## Data set: volume per atom and density of crystals of space group Im-3m

For 12 crystals of space group Im-3m, we report the volume per atom and density as obtained from calculations with PET-OMat-S, run in UPET 0.3.1. The mean atomic mass listed here follows from the formula and is therefore independent of the calculations.

| crystal | volume per atom (Å³) | density (g/cm³) | mean atomic mass (u) |
|---|---|---|---|
| AgTe3 | 28.8 | 7.1 | 122.67 |
| Mo3Sb7 | 22.6 | 8.4 | 114.02 |
| AgSe3 | 21.5 | 6.7 | 86.20 |
| Y3ScRh4 | 19.4 | 7.7 | 90.41 |
| MnZn4 | 19.1 | 5.5 | 63.29 |
| NbAu7 | 18.1 | 16.9 | 183.96 |
| AgS3 | 17.5 | 4.9 | 51.01 |
| Hf4Co3Ni | 15.7 | 12.5 | 118.68 |
| Hf4Co7Ge6 | 14.2 | 10.8 | 91.90 |
| Ga4NiIr3 | 14.0 | 13.6 | 114.28 |
| Al4Ni3Ag | 13.1 | 6.2 | 48.98 |
| Fe7Co | 11.5 | 8.1 | 56.23 |

Looking at the mean atomic mass and the density side by side, the two tend to increase together: a higher mean atomic mass mostly comes with a higher density. An example that runs the other way is AgTe3, whose mean atomic mass of 122.67 u is higher than the 91.90 u of Hf4Co7Ge6, while its density, 7.1 g/cm³, is lower than the 10.8 g/cm³ found for Hf4Co7Ge6. Density is the mean atomic mass divided by the volume per atom, so AgTe3 can be less dense than Hf4Co7Ge6 while having heavier atoms, provided those atoms take up enough room. This is the case here, with a volume per atom of 28.8 Å³ for AgTe3 against 14.2 Å³ for Hf4Co7Ge6. The density ranges from 4.9 g/cm³ for AgS3 up to 16.9 g/cm³ for NbAu7. Taken together, the 4 crystals in the table that contain silver reach a mean density of 6.2 g/cm³, while the others average 10.4 g/cm³.